# Calculated outward shift of the neighbours, maximum shift of a host atom and defect formation energy of point defects in crystals that contain lanthanum

This table collects calculated outward shift of the neighbours, maximum shift of a host atom and defect formation energy for 17 point defects in crystals that contain lanthanum, obtained with PET-OMat-S as implemented in UPET.

| crystal | crystal structure | defect | mean outward shift of neighbours (Å) | max. shift of a host atom (Å) | defect formation energy (eV) |
|---|---|---|---|---|---|
| LaFeSi | P4/nmm | La-on-Fe antisite, cell of 24 atoms | 0.46 | 0.513 | 3.594 |
| LaRu2As2 | I4/mmm | La-on-Ru antisite, cell of 25 atoms | 0.36 | 0.367 | 2.219 |
| LaH2 | fluorite | La vacancy, cell of 47 atoms | 0.32 | 0.321 | 1.228 |
| LaCuSO | P4/nmm | La vacancy, +1% biaxial strain in the (001) plane, cell of 31 atoms | 0.21 | 0.216 | 8.867 |
| La2O3 | P6/mmm | La vacancy, +2% biaxial strain in the (0001) plane, cell of 29 atoms | 0.20 | 0.401 | 10.133 |
| La2CuIr4Si3 | P-4m2 | Si vacancy (4-fold site), cell of 29 atoms | 0.17 | 0.176 | 2.161 |
| LaLuCO | R3m | La vacancy, cell of 27 atoms | 0.15 | 0.170 | 4.556 |
| La3InN | Pm-3m | La vacancy, cell of 39 atoms | 0.13 | 0.169 | 1.920 |
| LaNiBi | half-Heusler | Ni-on-Bi antisite, cell of 24 atoms | 0.13 | 0.130 | 2.853 |
| LaNdTe6 | – | Te vacancy (next to 2 Nd and 4 Te), sheet, cell of 31 atoms | 0.05 | 0.088 | 0.537 |
| LaNiSi | I4_1md | Si-on-Ni antisite, cell of 30 atoms | 0.04 | 0.079 | −0.367 |
| LaCo2B2 | I4/mmm | B vacancy, cell of 24 atoms | 0.03 | 0.036 | 1.997 |
| Ca3La3Pb2 | R-3m | Ca-on-La antisite, cell of 32 atoms | 0.01 | 0.082 | 0.158 |
| La3Co4Sn13 | Pm-3n | Sn vacancy (12-fold site), cell of 39 atoms | −0.01 | 0.032 | 0.191 |
| LaMgGa | P-62m | Mg-on-La antisite, cell of 27 atoms | −0.04 | 0.100 | 1.118 |
| LaTlHg2 | Heusler | Tl-on-La antisite, cell of 32 atoms | −0.07 | 0.074 | 1.727 |
| La2Al3Si | P-6m2 | Si vacancy, cell of 23 atoms | −0.09 | 0.088 | 2.196 |

In general, a higher defect formation energy goes with a larger maximum shift of a host atom in this table, though not in every case. This does not hold for the Ni-on-Bi antisite in LaNiBi and the La vacancy in LaH2. The defect formation energy of the Ni-on-Bi antisite in LaNiBi is higher (2.853 eV against 1.228 eV), while its maximum shift of a host atom is smaller (0.130 Å against 0.321 Å). Likewise, the pair of the B vacancy in LaCo2B2 and the Te vacancy in LaNdTe6 does not follow the pattern, since the B vacancy in LaCo2B2 has the higher defect formation energy (1.997 eV against 0.537 eV) while its maximum shift of a host atom (0.036 Å) is smaller than that of the Te vacancy in LaNdTe6 (0.088 Å). Of all entries, the La vacancy in La2O3 has the highest defect formation energy (10.133 eV) and the Si-on-Ni antisite in LaNiSi the lowest (−0.367 eV).